Here I collect 18 crystals of three elements together with their density, elastic constant C12 and Debye temperature. All values come from my own PET-OMat-S calculations in UPET.

```
crystal      structure  density (g/cm³)  C12 (GPa)  elastic Debye temperature (K)
Si3GeC2         P6_3mc              3.8       86.2                         553.68
Si4Ge5Sn           R3m              4.2       33.2                         370.66
CdPb2Cl6         P-31m              4.5       28.4                         166.35
Zn3TeS2          I-4m2              4.6       22.3                         279.45
In2NiS4         spinel              4.7       52.5                         240.73
Al3CuAg           P3m1              5.1       81.6                         267.26
ZrV4N5            R-3m              6.4      172.1                         667.73
BaGa4Cu3        P4/mmm              6.5       28.2                         228.36
Al2Cu2Ag          R-3m              6.6       98.6                         327.59
TiMoN2          P4/mmm              7.2      298.7                         531.10
Hg4SeS3          P-43m              7.3       41.1                         170.73
MoSiGe            I4mm              7.5      112.5                         581.34
TiNbCo4           R-3m              8.4      124.6                         501.72
CeCuBi    half-Heusler              8.8       36.4                         193.24
FeCo2Ni          P-6m2              9.0      145.4                         448.76
Fe5Cu4Pt        P4/mmm              9.8       71.1                         389.63
Fe5Ni4Pt        P4/mmm             10.0      -18.4                         435.64
CoNi2Pt            R3m             12.5      147.1                         401.08
```

On the whole, crystals with a higher Debye temperature also have a higher elastic constant C12, though the rule is not strict. I would point to Fe5Ni4Pt and In2NiS4 as a case that goes against this. Although Fe5Ni4Pt has the higher Debye temperature (435.64 K, compared with 240.73 K), its elastic constant C12 (-18.4 GPa) is lower than that of In2NiS4 (52.5 GPa). At one end of the range in elastic constant C12 stands TiMoN2 with 298.7 GPa, at the other Fe5Ni4Pt with -18.4 GPa.